These 14 crystals of four elements are listed with their band gap and maximum atomic spin moment, which we calculated with HSE06 in VASP 6.6.1. Before these calculations, the structures had been relaxed with r2SCAN. No calculation is needed for the mean atomic mass, since the formula fixes it.

| crystal | structure | band gap (eV) | max. spin moment of an atom (μB) | mean atomic mass (u) |
|---|---|---|---|---|
| Mn2CdSe2S | Imm2 | 1.58 | 4.52 | 69 |
| MnInAsSe | R3m | 0.97 | 4.52 | 81 |
| Li3Fe3PdO8 | R-3m | 2.61 | 4.20 | 28 |
| Li3Fe3NiO8 | R-3m | 1.96 | 4.19 | 25 |
| KHf2FeO6 | Amm2 | 2.62 | 4.13 | 55 |
| Li7Mn4CoO12 | C2 | 2.28 | 3.71 | 22 |
| TiFeCu2Se4 | I-42m | 1.57 | 3.51 | 68 |
| CaFeSbF | P4/nmm | 0.00 | 3.07 | 59 |
| MgCr4CoO8 | F-43m | 4.17 | 2.91 | 30 |
| VCuCl2F | P2/m | 2.94 | 2.65 | 41 |
| Sr2NiMoO6 | I4/m | 3.09 | 1.73 | 43 |
| CaRu2PbO6 | I-42m | 0.00 | 1.43 | 55 |
| HfTaRu2O8 | C2/m | 0.00 | 1.21 | 57 |
| Hf2TiNbO8 | I-42m | 2.17 | 0.80 | 52 |

In this table, maximum atomic spin moment and mean atomic mass show no clear relation. Li3Fe3NiO8 and KHf2FeO6 match in maximum atomic spin moment, 4.19 μB to 4.13 μB, yet differ clearly in mean atomic mass, 25 u to 55 u. Split the table: the 3 crystals that contain manganese average 4.25 μB in maximum atomic spin moment, the remaining ones 2.71 μB.